Calculated Poisson's ratio, transverse speed of sound, shear modulus and mean nearest-neighbour distance of crystals that contain phosphorus

Please find below the Poisson's ratio, transverse speed of sound, shear modulus and mean nearest-neighbour distance of 9 crystals that contain phosphorus, which I calculated with PBE+D3 in SIESTA.

| crystal | structure | Poisson's ratio | transverse speed of sound (km/s) | shear modulus (GPa) | mean nearest-neighbour distance (Å) |
|---|---|---|---|---|---|
| K4ZnAsP | R3m | 0.3111 | 1.86 | 7.65 | 2.861 |
| GaP | zinc blende | 0.2336 | 3.53 | 50.18 | 2.382 |
| Al3As2P | Imm2 | 0.2620 | 3.64 | 42.68 | 2.414 |
| B2PN | Amm2 | 0.2883 | 5.49 | 77.68 | 1.574 |
| Ga4AsP3 | P-43m | 0.2381 | 3.39 | 49.52 | 2.401 |
| Ga3SbP2 | I-4m2 | 0.2434 | 2.93 | 39.65 | 2.454 |
| Li4PH | I4_1/a | 0.3008 | 3.58 | 15.55 | 1.932 |
| GaInP2 | P-4m2 | 0.2650 | 2.97 | 38.48 | 2.449 |
| Ga4As3P | P-43m | 0.2458 | 3.04 | 44.68 | 2.436 |

There is a general tendency for the mean nearest-neighbour distance to be smaller where the transverse speed of sound is higher. This does not hold for Al3As2P and GaP. The transverse speed of sound of Al3As2P is higher, at 3.64 km/s against 3.53 km/s, but its mean nearest-neighbour distance is larger, at 2.414 Å against 2.382 Å. The transverse speed of sound ranges from 1.86 km/s for K4ZnAsP to 5.49 km/s for B2PN.